The change in volume per atom, distance to the site's neighbours and maximum gap near the Fermi level in the following table were computed in the unnamed code with PBEsol, for 11 point defects in crystals that contain germanium.

```
crystal    crystal structure                      defect  change in volume (%)  mean distance to neighbours (Å)  max. gap near the Fermi level (eV)
SiGe3                  P-4m2   P-doped, cell of 32 atoms                   0.5                            2.420                                0.25
SiGe             zinc blende  Bi-doped, cell of 54 atoms                   1.5                            2.677                                0.27
Si7Ge                     Cm                    1.59% Al                   0.4                            2.425                                0.39
Si9Ge5                   R3m  Sb-doped, cell of 42 atoms                   0.9                            2.592                                0.43
Si9Ge                     Cm   P-doped, cell of 30 atoms                  −0.9                            2.333                                0.51
ZnGeO3                   R3c  Se-doped, cell of 40 atoms                   5.1                            2.278                                0.74
MgGeO3                   R-3  Au-doped, cell of 40 atoms                   2.5                            2.271                                1.48
Al2SiGeO7                 Cm                     7.14% F                   3.2                            1.719                                1.82
GeO2                  P3_121   F-doped, cell of 27 atoms                   2.8                            1.937                                2.89
Si3Ge3N8                  Pm                    16.7% Al                   0.3                            1.837                                3.27
Hf2SiGeO8              I-4m2                     3.12% N                   0.5                            1.723                                3.47
```

The change in volume per atom ranges from −0.9 % for P-doped Si9Ge to 5.1 % for Se-doped ZnGeO3. The change in volume per atom does not follow the distance to the site's neighbours in any obvious pattern here.

Al2SiGeO7 with 7.14% F and Hf2SiGeO8 with 3.12% N are a useful pair here: almost the same distance to the site's neighbours (1.719 Å versus 1.723 Å), but a clearly different change in volume per atom (3.2 % versus 0.5 %). For the 8 crystals that contain silicon, the average change in volume per atom is 0.8 %. For all the others it is 3.5 %.